Calculated density of states near the Fermi level and mean nearest-neighbour distance of crystals of space group R3m that contain sulfur

We calculated the density of states near the Fermi level and mean nearest-neighbour distance of 12 crystals of space group R3m that contain sulfur with PBEsol, using VASP 6.6.1, and collected the results in the table below. The mean atomic mass column is derived from the formula alone and is not part of the computed results.

\begin{tabular}{lrrr}
\hline
crystal & mean atomic mass (u) & DOS within 0.2 eV of the Fermi level (states/eV per atom) & mean nearest-neighbour distance (Å) \\
\hline
Cu2SeS & 60 & 0.79 & 2.241 \\
FeBiS3 & 72 & 0.72 & 2.324 \\
CdCu4S5 & 53 & 0.71 & 2.250 \\
BiS3 & 76 & 0.53 & 2.557 \\
GaSbTe2S & 96 & 0.53 & 2.782 \\
NiS & 45 & 0.48 & 2.212 \\
KMoSO & 46 & 0.44 & 2.336 \\
Al3AsS3 & 36 & 0.42 & 2.454 \\
NaMoSO & 42 & 0.40 & 2.268 \\
LiMoSO & 38 & 0.37 & 2.134 \\
CuPS2 & 40 & 0.25 & 2.190 \\
Al2CS & 25 & 0.14 & 2.034 \\
\hline
\end{tabular}

- For the density of states near the Fermi level, the range runs from 0.14 states/eV per atom for Al2CS up to 0.79 states/eV per atom for Cu2SeS.
- There is a tendency for a higher density of states near the Fermi level to come with a higher mean atomic mass, with some exceptions.
- The trend does not hold for Cu2SeS and GaSbTe2S. The density of states near the Fermi level is 0.79 states/eV per atom for Cu2SeS and 0.53 states/eV per atom for GaSbTe2S, while the mean atomic mass is 60 u for Cu2SeS, which is lower than the 96 u of GaSbTe2S.
- For the series LiMoSO 0.37 states/eV per atom, NaMoSO 0.40 states/eV per atom, KMoSO 0.44 states/eV per atom, replacing the element with the next one down the group raises the density of states near the Fermi level every time.